The table below gives the work function and density of states near the Fermi level of 10 films with (11-20) faces, calculated with PBEsol in Quantum ESPRESSO. Each structure had already been relaxed with PBE, and these calculations were performed on the resulting geometries.

```json
[
  {"crystal": "ZrTe(11-20)", "crystal structure": "WC type", "film": "11.4 Å", "work function (eV)": 3.72, "DOS within 0.2 eV of the Fermi level (states/eV per atom)": 0.6},
  {"crystal": "MoP(11-20)", "crystal structure": "WC type", "film": "4.9 Å", "work function (eV)": 4.77, "DOS within 0.2 eV of the Fermi level (states/eV per atom)": 0.4},
  {"crystal": "WN(11-20)", "crystal structure": "WC type", "film": "8.6 Å", "work function (eV)": 4.56, "DOS within 0.2 eV of the Fermi level (states/eV per atom)": 0.5},
  {"crystal": "CoNi2PtSi6Ge2(11-20)", "crystal structure": "–", "film": "8 Å, Pt at the surface", "work function (eV)": 4.78, "DOS within 0.2 eV of the Fermi level (states/eV per atom)": 0.2},
  {"crystal": "CoNiSi3Ge(11-20)", "crystal structure": "–", "film": "8 Å, Co at the surface", "work function (eV)": 4.94, "DOS within 0.2 eV of the Fermi level (states/eV per atom)": 0.4},
  {"crystal": "Al(11-20)", "crystal structure": "hcp", "film": "5.7 Å", "work function (eV)": 4.11, "DOS within 0.2 eV of the Fermi level (states/eV per atom)": 0.5},
  {"crystal": "PtSb(11-20)", "crystal structure": "NiAs type", "film": "10.6 Å", "work function (eV)": 4.71, "DOS within 0.2 eV of the Fermi level (states/eV per atom)": 0.5},
  {"crystal": "CoPd(11-20)", "crystal structure": "R-3m", "film": "8.0 Å", "work function (eV)": 4.65, "DOS within 0.2 eV of the Fermi level (states/eV per atom)": 1.3},
  {"crystal": "Zr(11-20)", "crystal structure": "hcp", "film": "9.7 Å", "work function (eV)": 3.18, "DOS within 0.2 eV of the Fermi level (states/eV per atom)": 1.1},
  {"crystal": "TiCu(11-20)", "crystal structure": "WC type", "film": "8.1 Å", "work function (eV)": 3.27, "DOS within 0.2 eV of the Fermi level (states/eV per atom)": 1.2}
]
```

The density of states near the Fermi level and the work function broadly move in opposite directions: entries whose density of states near the Fermi level is higher mostly have a work function that is smaller. One departure from the trend involves CoPd(11-20) and ZrTe(11-20). The density of states near the Fermi level is 1.3 states/eV per atom for CoPd(11-20) and 0.6 states/eV per atom for ZrTe(11-20), whereas the work function is 4.65 eV and 3.72 eV respectively, so the work function of CoPd(11-20) is larger despite its higher density of states near the Fermi level. The highest density of states near the Fermi level in the table belongs to CoPd(11-20) (1.3 states/eV per atom). The lowest density of states near the Fermi level belongs to CoNi2PtSi6Ge2(11-20) (0.2 states/eV per atom).